### Survey of distance to the site's neighbours and maximum gap near the Fermi level in point defects in crystals that contain bismuth

Using VASP 6.6.1 with r2SCAN, we computed the distance to the site's neighbours and maximum gap near the Fermi level for a set of 15 point defects in crystals that contain bismuth, listed in the table that follows.

```
crystal,crystal structure,defect,mean distance to neighbours (Å),max. gap near the Fermi level (eV)
Al3BiSbAs,P3m1,"Ga-doped, cell of 24 atoms",2.5979,0.291
Bi2SeO2,I4/mmm,"Ge-doped, cell of 25 atoms",2.7441,0.296
GeSnBi4Se8,–,"12.5% Pb, sheet",3.0556,0.324
MnBi2Te4,–,"12.5% Sn, sheet",3.1331,0.516
Na3BiO4,P2/c,"Hg-doped, cell of 32 atoms",2.4346,0.650
GeBiSbTe4,–,"Sn-doped, sheet, cell of 28 atoms",3.0998,0.770
BiSb3Te5Se,–,"Pb-doped, sheet, cell of 20 atoms",3.1900,0.871
Bi2Sb2Te5Se,–,"20% As, sheet",2.7702,0.887
InAg2BiS4,Pmn2_1,12.5% Cl,2.8585,1.006
BaMg2Bi2,P-3m1,"As-doped, cell of 30 atoms",2.7570,1.084
LiBiO3,R3c,"W-doped, cell of 40 atoms",1.9466,1.149
Bi3SbTe6,–,"Mg-doped, sheet, cell of 20 atoms",3.0295,1.167
Bi2Te3,–,"25% Zn, sheet",3.3068,1.409
BiSb3Br4O4,–,"Pb-doped, sheet, cell of 24 atoms",2.6023,2.067
Si3Bi2O9,P6_3/m,"S-doped, cell of 28 atoms",2.1104,3.870
```

Among these crystals, S-doped Si3Bi2O9 has the largest maximum gap near the Fermi level, at 3.870 eV, while Ga-doped Al3BiSbAs has the smallest maximum gap near the Fermi level, at 0.291 eV. Sorting by distance to the site's neighbours leaves the maximum gap near the Fermi level without a clear pattern. A nearly equal distance to the site's neighbours, 2.5979 Å for Ga-doped Al3BiSbAs and 2.6023 Å for Pb-doped BiSb3Br4O4, does not mean a similar maximum gap near the Fermi level: here it is 0.291 eV against 2.067 eV.